Below are calculated Fermi velocities for 17 crystals of three elements. The values come from PBE calculations run in FLEUR MaX-R8.1. Before these calculations, all structures were relaxed with PBEsol. Mean atomic masses are taken from the chemical formula, not calculated.

| crystal | structure | mean Fermi velocity (×10⁵ m/s) | mean atomic mass (u) |
|---|---|---|---|
| ScNbC2 | R-3m | 5.4 | 40 |
| TiMoC2 | R-3m | 5.3 | 42 |
| VMoN2 | P-6m2 | 4.3 | 44 |
| ZrNbC2 | P4/mmm | 6.7 | 52 |
| Ni2SiGe | Pmm2 | 5.8 | 55 |
| SrPdO2 | P4/mmm | 2.5 | 57 |
| CoNi2Rh | Heusler | 1.8 | 70 |
| Al2CuAu | P2/m | 9.0 | 79 |
| Mn2FePt | F-43m | 1.9 | 90 |
| MnCo2Pt | Pmmm | 2.2 | 92 |
| LiInTe2 | R-3m | 3.7 | 94 |
| Ga2FePt | P4/mmm | 5.0 | 98 |
| TmInFe2 | Heusler | 1.5 | 99 |
| Co2PdPt | C2/m | 3.2 | 105 |
| InPd2Sb | P4/mmm | 6.9 | 112 |
| Cd2AgAu | Heusler | 14.6 | 132 |
| GaTlBi2 | P-4m2 | 6.3 | 173 |

The Fermi velocity ranges from 1.5 ×10⁵ m/s for TmInFe2 to 14.6 ×10⁵ m/s for Cd2AgAu. The mean atomic mass does not follow the Fermi velocity in any clear way. Of the entries, 3 contain cobalt. Their mean Fermi velocity is 2.4 ×10⁵ m/s, compared with 5.6 ×10⁵ m/s for the remainder.